### Calculated volume per atom, density of states near the Fermi level and formation energy of crystals that contain hafnium

For this exercise I calculated the volume per atom, density of states near the Fermi level and formation energy of 11 crystals that contain hafnium with LDA, running VASP 6.6.1, and collected the results in the table below. Only the mean atomic mass is not a calculated result here. The formula determines it.

| crystal | structure | volume per atom (Å³) | DOS within 0.2 eV of the Fermi level (states/eV per atom) | formation energy (eV/atom) | mean atomic mass (u) |
|---|---|---|---|---|---|
| MgHfP2 | R-3m | 17.8 | 0.2 | -0.9463 | 66 |
| HfTi2CrN4 | P2/m | 9.4 | 0.4 | -1.7809 | 48 |
| HfMo3N4 | P-6m2 | 10.0 | 0.5 | -0.9465 | 65 |
| HfTiNbN3 | P3m1 | 10.2 | 0.4 | -1.9385 | 60 |
| Hf2Nb2C3N | R3m | 11.2 | 0.3 | -1.1123 | 74 |
| MgHfBi2 | R-3m | 25.9 | 0.4 | -0.1297 | 155 |
| HfTi2CN2 | P3m1 | 10.1 | 0.3 | -1.7704 | 52 |
| Hf4Nb3 | Imm2 | 19.1 | 1.3 | 0.1620 | 142 |
| HfTiPd2O6 | R3 | 11.2 | 0.5 | -2.2386 | 54 |
| HfTiN2 | R-3m | 10.2 | 0.4 | -2.1774 | 64 |
| Hf2Ti3CN4 | C2/m | 10.1 | 0.4 | -1.9447 | 57 |

Crystals with a higher mean atomic mass mostly have a larger volume per atom as well. Compare HfMo3N4 with HfTiPd2O6: with mean atomic mass values of 65 u and 54 u, the mean atomic mass of HfMo3N4 is higher. Its volume per atom, however, is smaller, at 10.0 Å³ against 11.2 Å³. Among the 7 crystals that contain nitrogen, the volume per atom averages 10.2 Å³. The remaining crystals average 18.5 Å³.